**Screening results: formation energy and maximum atomic spin moment for crystals that contain nickel**

We ran PBE calculations in VASP for 10 crystals that contain nickel. The table gives the resulting formation energy and maximum atomic spin moment for each of them.

```
crystal,structure,formation energy (eV/atom),max. spin moment of an atom (μB)
Lu3GaCo6Ni2,P6_3/mmc,-0.34,1.19
Lu2Ni3B6,Cmmm,-0.60,0.00
MnFe2CoNi8,C2/m,-0.09,3.19
Fe8Ni4P5,I4/m,-0.39,1.13
Lu2ScNi2,P4/mbm,-0.41,0.00
SrNi2P2,Immm,-0.80,0.00
MgMn2Al4Ni,Pmmm,-0.22,2.55
LiMnFeNi,Pmmm,0.17,3.45
Ca5Ni17Ge8,Amm2,-0.43,0.00
Ti2CoNiO6,R3,-2.10,2.54
```

Sorting the table by formation energy shows that the maximum atomic spin moment mostly increases along with it, in the sense that a higher formation energy tends to go with a larger maximum atomic spin moment. Compare Lu2ScNi2 with Ti2CoNiO6: the formation energy is higher for Lu2ScNi2 (-0.41 eV/atom against -2.10 eV/atom), while the maximum atomic spin moment is smaller (0.00 μB against 2.54 μB). Averaged over the 3 crystals that contain manganese, the formation energy is -0.05 eV/atom. For the others it is -0.72 eV/atom.